Given: the refractive index and Young's modulus of 13 crystals that contain fluorine, as calculated with PBEsol in Quantum ESPRESSO 7.5.

| crystal | long-wavelength refractive index | Young's modulus (GPa) |
|---|---|---|
| KF (rock salt) | 1.421 | 46.61 |
| RbCaF3 (cubic perovskite) | 1.478 | 71.93 |
| Zn2CdBr4F2 (I4/mmm) | 1.941 | 40.72 |
| NaLi2F3 (Immm) | 1.415 | 88.47 |
| ZrNF (half-Heusler) | 2.612 | 192.01 |
| Li2HF (C2/m) | 1.668 | 105.87 |
| LiMgAlF6 (P312) | 1.437 | 134.87 |
| Rb4IF3 (Pm-3m) | 1.499 | 22.50 |
| RbF (rock salt) | 1.463 | 37.16 |
| AlGaF6 (R-3) | 1.464 | 107.28 |
| KAsF6 (R-3) | 1.424 | 6.80 |
| NaZnF3 (cubic perovskite) | 1.503 | 83.24 |
| MgF2 (fluorite) | 1.471 | 103.07 |

The refractive index gives no clear guide to the Young's modulus here. A near-equal refractive index (1.421 against 1.437) does not give KF and LiMgAlF6 a similar Young's modulus. It is 46.61 GPa for KF and 134.87 GPa for LiMgAlF6.

Of these, ZrNF has the highest Young's modulus (192.01 GPa) and KAsF6 the lowest Young's modulus (6.80 GPa). Those that contain rubidium, 3 in all, average 43.86 GPa in Young's modulus. The remaining crystals average 90.89 GPa.